Band gap, electron affinity and ionisation energy for a set of films with (10-10) faces

VASP calculations with revTPSS gave the band gap, electron affinity and ionisation energy of the 6 films with (10-10) faces in the table. All crystal structures had been relaxed with PBE before these calculations.

| crystal | crystal structure | film | band gap (eV) | electron affinity (eV) | ionisation energy (eV) |
|---|---|---|---|---|---|
| Si3Sn(10-10) | P-3m1 | 14.0 Å, H-capped | 0.2 | 4.0 | 4.235 |
| AlN(10-10) | wurtzite | 10.8 Å | 2.7 | 2.9 | 5.638 |
| Sc2GaN3(10-10) | P-3m1 | 8.2 Å | 0.8 | 3.4 | 4.189 |
| BaLiBi(10-10) | P-62m | 7.3 Å | 0.5 | 2.2 | 2.713 |
| BN(10-10) | wurtzite | 4.4 Å | 4.8 | 1.0 | 5.755 |
| NaS(10-10) | P-62m | 17.7 Å | 0.6 | 3.2 | 3.817 |

BN(10-10) has the highest ionisation energy in the table (5.755 eV), and BaLiBi(10-10) has the lowest ionisation energy (2.713 eV). Sorting by band gap roughly sorts by ionisation energy as well, with higher ionisation energies mostly among crystals of larger band gap. Not every pair fits. Although the band gap of NaS(10-10) is larger than that of Si3Sn(10-10) (0.6 eV, 0.2 eV), its ionisation energy, 3.817 eV, is lower than the 4.235 eV of Si3Sn(10-10). Averaged over the 3 crystals that contain nitrogen, the ionisation energy is 5.194 eV, against 3.588 eV for the rest.